Table: maximum atomic spin moment and maximum gap near the Fermi level of point defects in crystals that contain zinc

Below are the maximum atomic spin moment and maximum gap near the Fermi level of 12 point defects in crystals that contain zinc. None of these values is measured: each was calculated with PBEsol, using the unnamed code.

| crystal | crystal structure | defect | max. spin moment of an atom (μB) | max. gap near the Fermi level (eV) |
|---|---|---|---|---|
| ZnGeO3 | R3c | P-doped, cell of 40 atoms | 0.33 | 0.432 |
| ZnGa2O4 | spinel | Ni-doped, cell of 28 atoms | 1.51 | 0.475 |
| ZnNi3O4 | R-3m | O vacancy (next to 4 Ni and 2 Zn), cell of 31 atoms | 1.31 | 0.539 |
| CaZnO2 | P3m1 | Cu-doped, cell of 48 atoms | 0.55 | 0.818 |
| ZnS | R3m | 5% Sb | 0.27 | 1.282 |
| ZnIn2O4 | spinel | Zn vacancy, cell of 27 atoms | 0.35 | 1.407 |
| Mg2ZnO3 | P-3m1 | Cu-doped, cell of 54 atoms | 0.62 | 1.897 |
| ScZnInO4 | R3m | Zn vacancy, cell of 48 atoms | 0.26 | 1.948 |
| ZnSiO3 | Cm | Si vacancy (5-fold site), cell of 29 atoms | 0.50 | 2.250 |
| TiZnO3 | R-3 | Ga-doped, cell of 40 atoms | 0.10 | 2.968 |
| MgZnSi2N4 | Pc | Mg vacancy, cell of 31 atoms | 0.26 | 3.092 |
| Mg3ZnO4 | Cmmm | Zn vacancy, cell of 31 atoms | 0.20 | 3.555 |

As the maximum atomic spin moment becomes larger, the maximum gap near the Fermi level mostly becomes smaller, with some exceptions. The trend does not hold everywhere. Compare Cu-doped Mg2ZnO3 and P-doped ZnGeO3, with a maximum atomic spin moment of 0.62 μB and 0.33 μB respectively. Although Cu-doped Mg2ZnO3 has the larger maximum atomic spin moment, its maximum gap near the Fermi level of 1.897 eV is larger than the 0.432 eV found for P-doped ZnGeO3.

Another pair that breaks the pattern is the Si vacancy in ZnSiO3 and ZnS with 5% Sb. Although the Si vacancy in ZnSiO3 has the larger maximum atomic spin moment, at 0.50 μB compared with 0.27 μB, its maximum gap near the Fermi level of 2.250 eV is larger than that of ZnS with 5% Sb, which is 1.282 eV. Of the crystals in the table, Ni-doped ZnGa2O4 has the largest maximum atomic spin moment (1.51 μB) and Ga-doped TiZnO3 the smallest maximum atomic spin moment (0.10 μB).